**Table of minimum direct gap, layer spacing and mean nearest-neighbour distance for sheets that contain tellurium**

We calculate the minimum direct gap, layer spacing and mean nearest-neighbour distance of 15 sheets that contain tellurium. We use PBE+D3(BJ) and run the calculations in VASP 6.6.1. The table below shows the results.

| crystal | form | minimum direct gap (eV) | layer spacing (Å) | mean nearest-neighbour distance (Å) |
|---|---|---|---|---|
| YBiTe3 | 2 layers | 0.2 | 10.34 | 3.04 |
| Sb4Te5Se | 3 layers | 0.2 | 9.95 | 3.00 |
| Sb2Te2Se | turned 180°, Se over Sb | 0.5 | 9.95 | 2.95 |
| BiSbTeSe2 | parallel, Se over Sb | 0.7 | 10.02 | 2.90 |
| Bi4Te3S3 | 2 layers | 0.4 | 10.16 | 2.86 |
| Bi2Sb2TeSe4S | 2 layers | 0.4 | 9.62 | 2.83 |
| SbAsTeSe2 | 2 layers | 0.5 | 9.39 | 2.78 |
| MoTe2 | turned 180°, Te over Te | 1.2 | 7.60 | 2.72 |
| PtTe2 | parallel, Te over Te | 0.5 | 6.58 | 2.69 |
| Hf3TeSe5 | 2 layers | 1.1 | 6.25 | 2.69 |
| GaInTeSe | turned 180°, Te over a hollow | 1.0 | 8.23 | 2.65 |
| WTeSe | turned 180°, Se over Te | 0.9 | 7.27 | 2.61 |
| PtTeSe | parallel, Te over Se | 0.6 | 6.33 | 2.60 |
| Al2TeSe | parallel, Se over Al | 1.8 | 8.31 | 2.55 |
| WTeS | parallel, S over W | 0.6 | 6.43 | 2.52 |

The layer spacing and the mean nearest-neighbour distance tend to rise together. A larger layer spacing usually goes with a larger mean nearest-neighbour distance. Hf3TeSe5 has a layer spacing of 6.25 Å and a mean nearest-neighbour distance of 2.69 Å. Al2TeSe has a larger layer spacing, 8.31 Å. Its mean nearest-neighbour distance, 2.55 Å, is nonetheless smaller. This pair goes against the trend. The layer spacing of YBiTe3 is 10.34 Å. This is the largest value here. The smallest value belongs to Hf3TeSe5, at 6.25 Å.